For 8 crystals of three elements the effective electron mass, formation energy and effective hole mass were computed with HSE06, using the unnamed code, and the results are listed below.

| crystal | structure | electron mass (mₑ) | formation energy (eV/atom) | hole mass (mₑ) |
|---|---|---|---|---|
| SrSnO3 | Pnma | 0.336 | -2.2746 | 1.80 |
| TiSiC2 | P-4m2 | 0.504 | -0.1297 | 1.26 |
| SrPbO3 | I4/mcm | 0.235 | -1.6721 | 0.54 |
| ZnCd2O3 | Cmc2_1 | 0.186 | -1.1965 | 0.52 |
| ScGa3C3 | P6_3/mmc | 0.459 | -0.0044 | 0.37 |
| ScAl3C3 | P6_3/mmc | 0.361 | -0.4867 | 0.33 |
| YIn3C3 | P6_3/mmc | 0.125 | 0.4380 | 0.23 |
| LuIn3C3 | P6_3/mmc | 0.110 | 0.4636 | 0.21 |

The effective hole mass and the formation energy broadly run in opposite directions here. A larger effective hole mass usually means a lower formation energy, though not in every case. TiSiC2 and ZnCd2O3 are a case where the trend breaks. Although TiSiC2 has the larger effective hole mass, at 1.26 mₑ versus 0.52 mₑ, its formation energy is higher, at -0.1297 eV/atom versus -1.1965 eV/atom.